This table holds calculated volume per atom, formation energy and density for 8 crystals of four elements. The method was PBEsol, and the program was SIESTA 5.4.2. The mean atomic mass column follows directly from each formula.

| crystal | structure | mean atomic mass (u) | volume per atom (Å³) | formation energy (eV/atom) | density (g/cm³) |
|---|---|---|---|---|---|
| Ba4Bi2PN | Amm2 | 126.5 | 34.436 | -0.8053 | 6.1 |
| InNiAuPd | P3m1 | 119.2 | 15.880 | 0.1385 | 12.5 |
| Ge2SnTeSe2 | Imm2 | 91.6 | 25.619 | -0.2753 | 5.9 |
| Li3TaTe2Se2 | Cmm2 | 76.9 | 32.468 | -0.7789 | 3.9 |
| NaGaSnS4 | I-4 | 48.5 | 25.487 | -0.7415 | 3.2 |
| TaNbP2O10 | P4mm | 35.4 | 11.915 | -2.5367 | 4.9 |
| SiGeN2O | Cc | 28.9 | 12.717 | -1.2326 | 3.8 |
| MnAl2FeF10 | C2/m | 25.3 | 12.024 | -3.0741 | 3.5 |

Broadly, mean atomic mass rises with volume per atom. The tendency fails for Li3TaTe2Se2 and InNiAuPd: volume per atom 32.468 Å³ against 15.880 Å³, mean atomic mass 76.9 u against 119.2 u. The crystal with the larger volume per atom, Li3TaTe2Se2, has the lower mean atomic mass.

At the ends of the volume per atom range stand TaNbP2O10, with 11.915 Å³, and Ba4Bi2PN, with 34.436 Å³. Ge2SnTeSe2 and NaGaSnS4 have nearly the same volume per atom, 25.619 Å³ and 25.487 Å³, but clearly different mean atomic masses, 91.6 u and 48.5 u.